Crystals of space group I4/mmm: calculated mean nearest-neighbour distance, density of states near the Fermi level and maximum zone-centre phonon frequency without LO shift

The mean nearest-neighbour distance, density of states near the Fermi level and maximum zone-centre phonon frequency without LO shift of 6 crystals of space group I4/mmm were determined by PBEsol calculations in GPAW and are presented below.

```
crystal	mean nearest-neighbour distance (Å)	DOS within 0.2 eV of the Fermi level (states/eV per atom)	max. phonon at Γ, no LO shift (cm⁻¹)
YAu2	2.9761	0.358	173
ScAu2	2.8543	0.351	218
Hf2Cu	2.8106	0.501	162
SrAl4	2.7828	0.255	371
LaAl4	2.7360	0.497	379
ZnRe2	2.6079	0.385	228
```

The largest mean nearest-neighbour distance in the table, 2.9761 Å, belongs to YAu2, and the smallest, 2.6079 Å, to ZnRe2. In general, the mean nearest-neighbour distance is smaller where the maximum zone-centre phonon frequency without LO shift is higher, although the relation is not strict. A counterexample is given by YAu2 and Hf2Cu. With a maximum zone-centre phonon frequency without LO shift of 173 cm⁻¹, YAu2 exceeds Hf2Cu (162 cm⁻¹) in this respect, but its mean nearest-neighbour distance, 2.9761 Å, is larger than the 2.8106 Å found for Hf2Cu.